The table below lists the mean nearest-neighbour distance and formation energy of 12 crystals that contain zirconium, all calculated with SevenNet-0 in SevenNet.

<table>
<tr><th>crystal</th><th>structure</th><th>mean nearest-neighbour distance (Å)</th><th>formation energy (eV/atom)</th></tr>
<tr><td>Zr2SnPbO6</td><td>R3m</td><td>2.1084</td><td>-2.47</td></tr>
<tr><td>ZrCdCu2</td><td>Heusler</td><td>2.7749</td><td>-0.13</td></tr>
<tr><td>ZrHfSnPbO6</td><td>F-43m</td><td>2.2518</td><td>-2.44</td></tr>
<tr><td>ZrTiW2C4</td><td>C2/m</td><td>2.1613</td><td>-0.51</td></tr>
<tr><td>ZrHf2GeO8</td><td>P2/m</td><td>2.0199</td><td>-3.00</td></tr>
<tr><td>Zr2TiSnO8</td><td>I-4m2</td><td>1.9281</td><td>-2.71</td></tr>
<tr><td>Sr2ZrSnS6</td><td>P-3m1</td><td>2.6698</td><td>-1.30</td></tr>
<tr><td>ZrHfCN</td><td>R3m</td><td>2.2983</td><td>-1.41</td></tr>
<tr><td>ZrTaAlC3</td><td>C2/c</td><td>2.2093</td><td>-0.43</td></tr>
<tr><td>MgZrO3</td><td>I4/mcm</td><td>2.1374</td><td>-2.71</td></tr>
<tr><td>Zr3TiSe8</td><td>Amm2</td><td>2.5891</td><td>-1.19</td></tr>
<tr><td>ZrCoAs</td><td>P-42m</td><td>2.5286</td><td>-0.50</td></tr>
</table>

The formation energy is highest for ZrCdCu2, at -0.13 eV/atom, and lowest for ZrHf2GeO8, at -3.00 eV/atom. As a rule, though not without exceptions, a higher formation energy goes together with a larger mean nearest-neighbour distance in this table. A case that runs against it is ZrTaAlC3, whose formation energy of -0.43 eV/atom exceeds the -1.30 eV/atom of Sr2ZrSnS6, while its mean nearest-neighbour distance of 2.2093 Å is smaller than the value for Sr2ZrSnS6, 2.6698 Å. We find another departure from the pattern in ZrTiW2C4 and ZrHfCN. With -0.51 eV/atom, the formation energy of ZrTiW2C4 is higher than the -1.41 eV/atom of ZrHfCN, and yet the mean nearest-neighbour distance of ZrTiW2C4, 2.1613 Å, is smaller than that of ZrHfCN, 2.2983 Å. Among the crystals, 5 contain oxygen. Their mean formation energy is -2.67 eV/atom, against -0.78 eV/atom for the others.